The table lists the maximum gap near the Fermi level and distance to the site's neighbours of 6 point defects in crystals that contain tungsten. All values were calculated with PBEsol in Quantum ESPRESSO 7.5.

| crystal | crystal structure | defect | max. gap near the Fermi level (eV) | mean distance to neighbours (Å) |
|---|---|---|---|---|
| Sr2NiWO6 | I4/m | 16.7% N | 0.37 | 1.84 |
| CaWO4 | I4_1/a | Mo-doped, cell of 24 atoms | 3.63 | 1.78 |
| WO3 | P4/nmm | 12.5% Nb | 0.83 | 1.97 |
| W3MoO12 | P4 | 8.33% F | 0.41 | 2.01 |
| WMoO6 | P4cc | V-doped, cell of 32 atoms | 0.27 | 1.83 |
| HfWO5 | Pmc2_1 | 10% P | 0.67 | 2.40 |

The distance to the site's neighbours is largest for HfWO5 with 10% P, at 2.40 Å. It is smallest for Mo-doped CaWO4, at 1.78 Å. We find no clear link between the maximum gap near the Fermi level and the distance to the site's neighbours here.